### Crystals that contain nitrogen: densities of states near the Fermi level

Calculated values of densities of states near the Fermi level are tabulated for 13 crystals that contain nitrogen. The method is r2SCAN and the unnamed program. Before these calculations, the structures were relaxed with PBE. The mean atomic mass is fixed by the formula and is not an output of the calculations.

```
crystal             mean atomic mass (u)  DOS within 0.2 eV of the Fermi level (states/eV per atom)
Hf2CN (C2/m)                          96                                                       0.22
ZrHf3N4 (Imm2)                        85                                                       0.24
ZrHfCrN3 (I4mm)                       61                                                       0.26
Hf4CN3 (Cmmm)                         96                                                       0.26
TaW2MoN4 (P3m1)                       88                                                       0.31
MoN (P6_3/mmc)                        55                                                       0.36
ZrTi3CrN5 (I4mm)                      36                                                       0.37
Zr2MoN3 (Immm)                        53                                                       0.39
Ti4Al2CN (P-3m1)                      34                                                       0.44
Zr3TiN2 (Amm2)                        58                                                       0.46
Nb2MoN3 (Immm)                        54                                                       0.55
V3Zn3Ga2N2 (P-4m2)                    52                                                       0.67
V2MoN3 (Immm)                         40                                                       0.83
```

At 0.83 states/eV per atom, the density of states near the Fermi level of V2MoN3 is the highest in the table. That of Hf2CN, 0.22 states/eV per atom, is the lowest. Crystals with a higher mean atomic mass mostly have a lower density of states near the Fermi level. Nb2MoN3 and ZrTi3CrN5 go against this: Nb2MoN3 has the higher mean atomic mass (54 u against 36 u), yet its density of states near the Fermi level is higher (0.55 states/eV per atom against 0.37 states/eV per atom). Crystals that contain hafnium (4 of them) have an average density of states near the Fermi level of 0.24 states/eV per atom, and the others one of 0.49 states/eV per atom.